Table of Fermi velocity and density of states near the Fermi level for crystals of space group P4/mmm

Calculations with PBE in CP2K gave the Fermi velocity and density of states near the Fermi level shown below for 11 crystals of space group P4/mmm. Before these calculations, all structures had been relaxed with PBEsol. Mean atomic mass is derived from the formula, not from the calculations.

```
crystal	mean Fermi velocity (×10⁵ m/s)	DOS within 0.2 eV of the Fermi level (states/eV per atom)	mean atomic mass (u)
Al2NiCu	8.8	0.23	44
Cu3Pt	8.0	0.34	96
TaNbMo2	7.5	0.58	116
ZnNiCu2	6.4	0.28	63
PdRuSi2	5.4	0.42	66
TaVC2	5.3	0.49	64
TiRu2Mo	4.4	0.76	86
VZn2Au	4.1	0.59	95
TaCrC2	3.8	0.41	64
CuIr	3.5	1.49	128
MnFe3	2.7	0.89	56
```

The density of states near the Fermi level is highest for CuIr, at 1.49 states/eV per atom, and lowest for Al2NiCu, at 0.23 states/eV per atom. As a rule, the density of states near the Fermi level is lower for the crystals whose Fermi velocity is higher. The tendency does not hold for TaNbMo2 and TaCrC2. Although TaNbMo2 has the higher Fermi velocity, 7.5 ×10⁵ m/s against 3.8 ×10⁵ m/s, its density of states near the Fermi level of 0.58 states/eV per atom is higher than the 0.41 states/eV per atom of TaCrC2.